Computed density, degree of spin polarisation near the Fermi level, maximum atomic spin moment and mean nearest-neighbour distance of crystals that contain chromium

Below you find the density, degree of spin polarisation near the Fermi level, maximum atomic spin moment and mean nearest-neighbour distance for 9 crystals that contain chromium. The numbers are calculated values. We used LDA in CP2K.

| crystal | structure | density (g/cm³) | degree of spin polarisation (%) | max. spin moment of an atom (μB) | mean nearest-neighbour distance (Å) |
|---|---|---|---|---|---|
| CrTe | NiAs type | 7.132 | 38.4 | 3.72 | 2.76 |
| Cr2AlCuTe6 | R3 | 6.811 | 28.2 | 3.16 | 2.67 |
| CrTe2 | P-3m1 | 7.012 | 50.8 | 2.97 | 2.65 |
| Cr2BiIBr2 | Pmm2 | 6.430 | 84.3 | 3.75 | 2.57 |
| CrCuTe2 | P-4m2 | 5.988 | 99.7 | 3.53 | 2.55 |
| Cr2AsIBr2 | Pmm2 | 5.434 | 94.7 | 3.48 | 2.49 |
| CrAs | NiAs type | 7.075 | 21.6 | 2.45 | 2.46 |
| Cr2SeI2O | Pmm2 | 5.572 | 95.8 | 3.44 | 2.36 |
| Cr2SeS | P4mm | 5.342 | 37.5 | 0.29 | 2.30 |

- Compare the mean nearest-neighbour distance with the density. On the whole, a larger mean nearest-neighbour distance comes with a higher density.
- Cr2BiIBr2 and CrAs break the pattern. Cr2BiIBr2 has the larger mean nearest-neighbour distance, at 2.57 Å against 2.46 Å. Its density, 6.430 g/cm³, is lower than the 7.075 g/cm³ of CrAs.
- The mean nearest-neighbour distance spans a range from 2.30 Å for Cr2SeS to 2.76 Å for CrTe.